# The change in volume per atom, substitution energy and distance to the site's neighbours of point defects in crystals that contain nickel

Using UPET 0.3.1, the change in volume per atom, substitution energy and distance to the site's neighbours of 10 point defects in crystals that contain nickel were calculated with PET-OMat-S. The results are set out in the table below.

<table>
<tr><th>crystal</th><th>crystal structure</th><th>defect</th><th>change in volume (%)</th><th>substitution energy (eV)</th><th>mean distance to neighbours (Å)</th></tr>
<tr><td>TiNiSi2</td><td>P4/mmm</td><td>Nb-doped, cell of 32 atoms</td><td>0.749</td><td>0.64</td><td>2.6701</td></tr>
<tr><td>ScNiSb</td><td>half-Heusler</td><td>Co-doped, cell of 24 atoms</td><td>−0.074</td><td>0.42</td><td>2.6102</td></tr>
<tr><td>Sr2Ni2SiGe</td><td>Pmm2</td><td>Ga-doped, cell of 24 atoms</td><td>0.377</td><td>0.47</td><td>2.4514</td></tr>
<tr><td>Ni8Ge</td><td>I4/mmm</td><td>Cu-doped, cell of 27 atoms</td><td>0.295</td><td>0.12</td><td>2.5052</td></tr>
<tr><td>NiCu</td><td>P4/mmm</td><td>Mo-doped, cell of 32 atoms</td><td>1.182</td><td>−0.37</td><td>2.5297</td></tr>
<tr><td>FeNi6Pt</td><td>P4/mmm</td><td>Ir-doped, cell of 32 atoms</td><td>−0.234</td><td>0.45</td><td>2.5506</td></tr>
<tr><td>NbAl5Ni2</td><td>I4/mmm</td><td>Fe-doped, cell of 32 atoms</td><td>−0.059</td><td>0.63</td><td>2.5840</td></tr>
<tr><td>MgNi3C</td><td>Pm-3m</td><td>B-doped, cell of 35 atoms</td><td>0.579</td><td>−0.57</td><td>1.9505</td></tr>
<tr><td>Y2NiPtBi2</td><td>R3m</td><td>Au-doped, cell of 24 atoms</td><td>2.392</td><td>−0.12</td><td>2.9612</td></tr>
<tr><td>CoNiSi4</td><td>Pmmn</td><td>Ru-doped, cell of 24 atoms</td><td>2.998</td><td>0.60</td><td>2.4139</td></tr>
</table>

In this table, distance to the site's neighbours and substitution energy show no clear relation to each other. Looking down the column for substitution energy, we find the highest value for Nb-doped TiNiSi2 (0.64 eV) and the lowest for B-doped MgNi3C (−0.57 eV). The 3 crystals that contain silicon have a mean substitution energy of 0.57 eV, the others one of 0.08 eV. These are neutral defects, and the energies quoted assume that atoms are exchanged with the pure elements.